## Computed minimum direct gaps of crystals that contain gallium

For 13 crystals that contain gallium, we calculated the minimum direct gaps with PBE0@PBE in GPAW, and the results are collected below. Before these calculations, all structures had been relaxed using LDA. No calculation is needed for the mean atomic mass, which is fixed by the chemical formula.

| crystal | mean atomic mass (u) | minimum direct gap (eV) |
|---|---|---|
| AlGaO3 (C2/m) | 28.9 | 6.088 |
| ZnGa2SiO6 (I4/m) | 32.9 | 2.990 |
| Al4GaP5 (Imm2) | 33.3 | 2.934 |
| Ga2O3 (R-3c) | 37.5 | 5.683 |
| GaN (rock salt) | 41.9 | 4.982 |
| Ga2S3 (Cc) | 47.1 | 3.651 |
| Al4GaAs5 (Imm2) | 55.2 | 2.744 |
| Ga3AlAs4 (Cm) | 67.0 | 2.178 |
| Lu2GaBiO6 (P-6m2) | 72.5 | 4.452 |
| Ga7InAs8 (P3m1) | 75.1 | 1.638 |
| Al4GaSb5 (Imm2) | 78.6 | 2.436 |
| GaSb (zinc blende) | 95.7 | 1.603 |
| Ga2CdTe4 (I-4) | 108.9 | 2.621 |

AlGaO3 has the largest minimum direct gap in the table, at 6.088 eV, while GaSb has the smallest minimum direct gap, at 1.603 eV. Crystals with a larger minimum direct gap mostly show a lower mean atomic mass, with some exceptions. This does not hold for GaN and ZnGa2SiO6. The minimum direct gap of GaN is larger (4.982 eV against 2.990 eV), but its mean atomic mass of 41.9 u is higher than the 32.9 u of ZnGa2SiO6. The series Al4GaP5 2.934 eV, Al4GaAs5 2.744 eV, Al4GaSb5 2.436 eV changes a single element down a group, and the minimum direct gap falls with each step.